Calculated maximum zone-centre phonon frequency without LO shift, volume per atom and minimum optical phonon frequency of crystals of space group P6_3/mmc

This table holds calculated values of the maximum zone-centre phonon frequency without LO shift, volume per atom and minimum optical phonon frequency for 13 crystals of space group P6_3/mmc. All calculations used r2SCAN and were run in VASP.

```json
[
  {"crystal": "Cu", "max. phonon at Γ, no LO shift (cm⁻¹)": 253.69, "volume per atom (Å³)": 11.478, "min. optical phonon at Γ (cm⁻¹)": 77.48},
  {"crystal": "TaC", "max. phonon at Γ, no LO shift (cm⁻¹)": 708.23, "volume per atom (Å³)": 13.097, "min. optical phonon at Γ (cm⁻¹)": 173.39},
  {"crystal": "K3Sb", "max. phonon at Γ, no LO shift (cm⁻¹)": 134.63, "volume per atom (Å³)": 43.009, "min. optical phonon at Γ (cm⁻¹)": 39.30},
  {"crystal": "CaAuAs", "max. phonon at Γ, no LO shift (cm⁻¹)": 220.68, "volume per atom (Å³)": 22.428, "min. optical phonon at Γ (cm⁻¹)": 26.29},
  {"crystal": "MnPbO3", "max. phonon at Γ, no LO shift (cm⁻¹)": 691.62, "volume per atom (Å³)": 12.769, "min. optical phonon at Γ (cm⁻¹)": -76.63},
  {"crystal": "SrInSn", "max. phonon at Γ, no LO shift (cm⁻¹)": 165.06, "volume per atom (Å³)": 31.621, "min. optical phonon at Γ (cm⁻¹)": 33.41},
  {"crystal": "ScAl3C3", "max. phonon at Γ, no LO shift (cm⁻¹)": 836.52, "volume per atom (Å³)": 11.582, "min. optical phonon at Γ (cm⁻¹)": 58.80},
  {"crystal": "Rh", "max. phonon at Γ, no LO shift (cm⁻¹)": 244.79, "volume per atom (Å³)": 13.788, "min. optical phonon at Γ (cm⁻¹)": 90.63},
  {"crystal": "Ru", "max. phonon at Γ, no LO shift (cm⁻¹)": 229.73, "volume per atom (Å³)": 13.593, "min. optical phonon at Γ (cm⁻¹)": 106.95},
  {"crystal": "ReP2", "max. phonon at Γ, no LO shift (cm⁻¹)": 408.00, "volume per atom (Å³)": 15.696, "min. optical phonon at Γ (cm⁻¹)": 77.64},
  {"crystal": "Ti3Al", "max. phonon at Γ, no LO shift (cm⁻¹)": 319.02, "volume per atom (Å³)": 16.562, "min. optical phonon at Γ (cm⁻¹)": 156.57},
  {"crystal": "MoC", "max. phonon at Γ, no LO shift (cm⁻¹)": 696.73, "volume per atom (Å³)": 10.454, "min. optical phonon at Γ (cm⁻¹)": 146.62},
  {"crystal": "ReB2", "max. phonon at Γ, no LO shift (cm⁻¹)": 800.35, "volume per atom (Å³)": 9.112, "min. optical phonon at Γ (cm⁻¹)": 153.13}
]
```

As a rule, the maximum zone-centre phonon frequency without LO shift tends to be lower where the volume per atom is larger. Against the tendency, the maximum zone-centre phonon frequency without LO shift of TaC is higher than that of Cu (708.23 cm⁻¹ against 253.69 cm⁻¹), even though TaC has the larger volume per atom (13.097 Å³ against 11.478 Å³). With 11.478 Å³ and 11.582 Å³, Cu and ScAl3C3 are nearly equal in volume per atom, yet the maximum zone-centre phonon frequency without LO shift is 253.69 cm⁻¹ for Cu and 836.52 cm⁻¹ for ScAl3C3. In the phonon table, negative frequencies are how the code reports imaginary frequencies. An imaginary frequency means the structure is not stable in this form.